**Maximum gap near the Fermi level, change in volume per atom and substitution energy across phosphorus-doped crystals**

Here we have 18 phosphorus-doped crystals, and for each one the table lists the maximum gap near the Fermi level, change in volume per atom and substitution energy, which we calculated with r2SCAN in VASP.

| crystal | crystal structure | defect | max. gap near the Fermi level (eV) | change in volume (%) | substitution energy (eV) |
|---|---|---|---|---|---|
| ScAl5N6 | C2/m | P-doped, cell of 36 atoms | 2.7 | 5.300 | 5.7 |
| SiGe5C6 | P31m | P-doped, cell of 36 atoms | 2.4 | 3.449 | 2.5 |
| Zn5CdS6 | P3m1 | P-doped, cell of 36 atoms | 2.2 | -0.081 | 2.5 |
| GeC | zinc blende | P-doped, cell of 32 atoms | 1.9 | -1.505 | 1.0 |
| Al5GaAs6 | Pmm2 | P-doped, cell of 24 atoms | 1.7 | -0.938 | -0.2 |
| BAs | zinc blende | P-doped, cell of 54 atoms | 1.4 | -0.594 | -0.7 |
| Ga4InN5 | I-4 | P-doped, cell of 30 atoms | 1.2 | 4.147 | 1.5 |
| TiSiC2 | R3m | P-doped, cell of 28 atoms | 1.2 | 3.576 | 1.2 |
| Zr3GeO8 | I-42m | P-doped, cell of 24 atoms | 1.0 | 8.351 | 8.2 |
| Si7Ge | I-42m | P-doped, cell of 32 atoms | 0.6 | -0.802 | 0.3 |
| ZrPdSn | half-Heusler | P-doped, cell of 24 atoms | 0.6 | -1.752 | 0.6 |
| CoSbS | P2_13 | P-doped, cell of 24 atoms | 0.5 | -0.232 | 1.0 |
| Pb3Se2S | I4/mmm | P-doped, cell of 30 atoms | 0.5 | -1.436 | 2.0 |
| Al2GaIn3N6 | Cm | P-doped, cell of 24 atoms | 0.4 | 4.995 | 2.6 |
| Ba3SrH6Se12N2 | P-6 | P-doped, cell of 24 atoms | 0.4 | -0.062 | 0.6 |
| Ca3GeO | Pm-3m | P-doped, cell of 40 atoms | 0.3 | 5.242 | 6.3 |
| Si7Sn | P-43m | P-doped, cell of 32 atoms | 0.3 | -0.711 | 0.5 |
| ScInSe2 | R3m | P-doped, cell of 28 atoms | 0.2 | -0.186 | 1.6 |

If you sort by change in volume per atom, you'll see that the substitution energy mostly goes up along with it, so a larger change in volume per atom tends to come with a higher substitution energy. Not every crystal fits, though. P-doped Ba3SrH6Se12N2 has a change in volume per atom of -0.062 % against -1.436 % for P-doped Pb3Se2S, but its substitution energy, at 0.6 eV, is lower than the 2.0 eV of P-doped Pb3Se2S. We can write down one more exception with P-doped BAs and P-doped GeC. The change in volume per atom is larger for P-doped BAs, -0.594 % compared with -1.505 % for P-doped GeC. For substitution energy, though, the value of P-doped BAs, -0.7 eV, is lower than the value of P-doped GeC, 1.0 eV. The 5 crystals that contain germanium have a mean substitution energy of 3.7 eV, and the rest have one of 1.5 eV.

These are neutral defects. Their energies are given for exchanging atoms with the pure elements.